Crystals of space group I4_1/a that contain oxygen and their band gaps

We consider here 9 crystals of space group I4_1/a that contain oxygen, whose band gaps were computed with PBE in VASP 6.6.1 and are listed in the table that follows. The crystal structures had previously been relaxed with r2SCAN. Unlike the other columns, the mean atomic mass is fixed by the formula alone and was not calculated.

```
crystal	band gap (eV)	mean atomic mass (u)
BaWO4	4.7	64.2
SrWO4	4.4	55.9
CaWO4	4.0	48.0
WPbO4	3.2	75.8
LuVO4	2.5	48.3
CaAu2O4	1.7	71.1
SrAu2O4	1.6	77.9
BaAu2O4	1.5	85.0
Au2PbO4	0.5	95.0
```

At 4.7 eV, the band gap of BaWO4 is the largest in the table, whereas that of Au2PbO4, at 0.5 eV, is the smallest. The band gap and the mean atomic mass broadly move in opposite directions: where the one is larger, the other is usually lower. Compare BaWO4 with CaWO4. With 4.7 eV against 4.0 eV, BaWO4 has a larger band gap, yet its mean atomic mass of 64.2 u is higher than the 48.0 u of CaWO4. The 4 crystals that contain tungsten have a mean band gap of 4.1 eV, the remainder one of 1.6 eV.